Calculated ionisation energy, band gap and electron affinity of films with (100) faces

This page collects calculated ionisation energy, band gap and electron affinity for 8 films with (100) faces. The calculations used PBE+U as implemented in SIESTA 5.4.2. The crystal structures were relaxed beforehand with PBE.

```
crystal         crystal structure    film  ionisation energy (eV)  band gap (eV)  electron affinity (eV)
NaCuO2(100)                  C2/m   8.6 Å                    5.72           0.67                   5.058
MgCoO2(100)                Pmn2_1   6.6 Å                    4.44           1.46                   2.978
HfTiO4(100)                  P2_1  14.8 Å                    7.16           2.57                   4.589
SrTiO3(100)                I4/mcm   8.3 Å                    5.79           2.75                   3.045
Mg2Ti3O8(100)                C2/m  14.6 Å                    5.68           2.95                   2.728
MgTiO3(100)                  C2/m  12.7 Å                    7.32           3.63                   3.689
Sr2HfTiO6(100)               I4/m   5.7 Å                    4.94           3.79                   1.153
ZrTiO4(100)                Pmn2_1   7.9 Å                    7.08           3.94                   3.142
```

- There is a general tendency for the ionisation energy to be higher in crystals where the electron affinity is larger.
- The tendency does not hold for NaCuO2(100) and MgTiO3(100). With an electron affinity of 5.058 eV against 3.689 eV, NaCuO2(100) still has an ionisation energy of 5.72 eV, which is lower than the 7.32 eV of MgTiO3(100).
- Across the table the electron affinity ranges from 1.153 eV for Sr2HfTiO6(100) to 5.058 eV for NaCuO2(100).